Here we report calculated mean nearest-neighbour distance and surface energy for 20 films that contain gallium. All values come from PET-OMat-S calculations run in UPET 0.3.1.

```
crystal,crystal structure,film,mean nearest-neighbour distance (Å),surface energy (J/m²)
Al5GaN6(10-10),P31m,4.7 Å,1.8380,2.30
ScAlGaN3(11-20),P3m1,9.2 Å,1.9310,2.02
GaIn3AsN3(11-20),P3m1,7.1 Å,2.1366,0.49
GaCuS2(11-20),P3m1,5.6 Å,2.2416,0.28
Al2GaIn2P5(010),Cm,4.0 Å,2.3590,0.57
Al2GaAs2P(100),Imm2,4.0 Å,2.3684,0.56
GaCuSe2(110),I-42d,5.9 Å,2.3880,0.30
AlGaInP3(010),Cm,6.0 Å,2.3909,0.76
AlGa2SbP2(11-20),P3m1,8.0 Å,2.4118,0.53
AlGa2As2P(010),Imm2,7.9 Å,2.4150,0.65
MnGaCo2(110),Heusler,8.1 Å,2.4359,2.15
Ga4CdAs4S(11-20),R3m,8.0 Å,2.4420,0.49
GaAlAs2(11-20),P3m1,6.0 Å,2.4595,0.59
Ga2In3As2P3(11-20),R3m,6.1 Å,2.4731,0.56
Al4GaSb2As3(11-20),R3m,8.3 Å,2.5093,0.54
AlGa2In2As5(11-20),R3m,6.2 Å,2.5116,0.53
Ga5Sb3As2(100),Imm2,4.2 Å,2.5231,0.38
MnGa(110),P4/mmm,7.7 Å,2.6214,1.29
TiGa3(100),I4/mmm,9.5 Å,2.6989,1.35
TaGa3(100),I4/mmm,5.7 Å,2.7152,1.48
```

Knowing the surface energy of a crystal in this set says little about its mean nearest-neighbour distance.